## Maximum atomic spin moment and maximum gap near the Fermi level calculated for point defects in crystals that contain nitrogen

The maximum atomic spin moment and maximum gap near the Fermi level of 9 point defects in crystals that contain nitrogen, calculated at the HSE03 level with VASP 6.6.1, are listed in the table. The crystal structures had been relaxed beforehand with PBEsol.

```
crystal     crystal structure                                     defect  max. spin moment of an atom (μB)  max. gap near the Fermi level (eV)
Si3N4                   I-43d                  B-doped, cell of 28 atoms                              0.09                               4.557
MgSiN2                 Pna2_1                                     25% Al                              0.16                               4.490
SiGeN2O                  P2_1                                      25% B                              0.40                               4.045
CsCSN                    Pnma                                      25% B                              0.45                               3.586
TiSiN2O                    Cc                                     25% Cl                              0.63                               2.231
Al2GaN3                  P3m1                 Hg-doped, cell of 24 atoms                              0.24                               1.975
Si5GeN8                    Pm  N vacancy (site 1 of 8), cell of 27 atoms                              0.23                               1.777
Si3Ge3N8                  P-6                  C-doped, cell of 28 atoms                              0.41                               1.564
SiGe2Sn3N8               C2/m                 In-doped, cell of 28 atoms                              0.15                               1.145
```

The maximum atomic spin moments are not ordered in any evident manner by the maximum gaps near the Fermi level.